Results for crystals of space group C2/m, Poisson's ratio and density

The table lists 10 crystals of space group C2/m. For each, the Poisson's ratio and density come from SevenNet-0 calculations run in SevenNet 0.13.0.

```
crystal     Poisson's ratio  density (g/cm³)
ReW7                 0.4448           19.021
TaNbRuO6             0.3726            7.378
FeCo4                0.3536            8.755
AlGaFe2F10           0.3214            3.688
Zr3Hf2O10            0.3148            7.830
GdGa3O6              0.3080            5.931
Zr5C2N3              0.2795            6.836
Sn6Te5Se             0.2730            6.174
Ti6CN5               0.2701            5.274
SiO2                 0.2548            3.901
```

- There is a tendency for the Poisson's ratio to be higher in crystals whose density is higher.
- Sn6Te5Se and AlGaFe2F10 go against this. The density of Sn6Te5Se is higher (6.174 g/cm³ against 3.688 g/cm³), but its Poisson's ratio is lower (0.2730 against 0.3214).
- The Poisson's ratio is highest for ReW7 (0.4448) and lowest for SiO2 (0.2548).